The following entries cover 13 crystals that contain chromium. Their mean nearest-neighbour distances are calculated values, obtained with SevenNet-0 in SevenNet. The column of mean atomic mass is fixed by the formula of each crystal and is not a computed result.

| crystal | structure | mean atomic mass (u) | mean nearest-neighbour distance (Å) |
|---|---|---|---|
| Cr2MoO9 | Cmmm | 28.7 | 1.84 |
| Sr2CrGeO6 | Fm-3m | 39.6 | 2.08 |
| Cr2CuS4 | C2/m | 42.3 | 2.31 |
| ZrNbCrN3 | Imm2 | 46.4 | 2.13 |
| Pr2VCrO6 | P4/mmm | 48.1 | 2.12 |
| HfTiCrN3 | P3m1 | 53.4 | 2.10 |
| CrFe | CsCl type | 53.9 | 2.45 |
| Cr5Ni4Pt | P4/mmm | 69.0 | 2.53 |
| Ta3Cr2WC6 | P3 | 75.2 | 2.02 |
| LaCrGe3 | P6_3/mmc | 81.8 | 2.64 |
| ZnCrFeHg | P4mm | 93.5 | 2.58 |
| CrPtAs | P-62m | 107.3 | 2.59 |
| HfCrW | Imma | 138.1 | 2.74 |

The mean nearest-neighbour distance is largest for HfCrW and smallest for Cr2MoO9, the two values being 2.74 Å and 1.84 Å. There is a general tendency for the mean nearest-neighbour distance to be larger in crystals with a higher mean atomic mass. One exception is Ta3Cr2WC6: its mean atomic mass of 75.2 u is higher than the 42.3 u of Cr2CuS4, but its mean nearest-neighbour distance, 2.02 Å, is smaller than that of Cr2CuS4, 2.31 Å. Calculations of this kind do not show whether all of these crystals can be made, and some exist only on paper.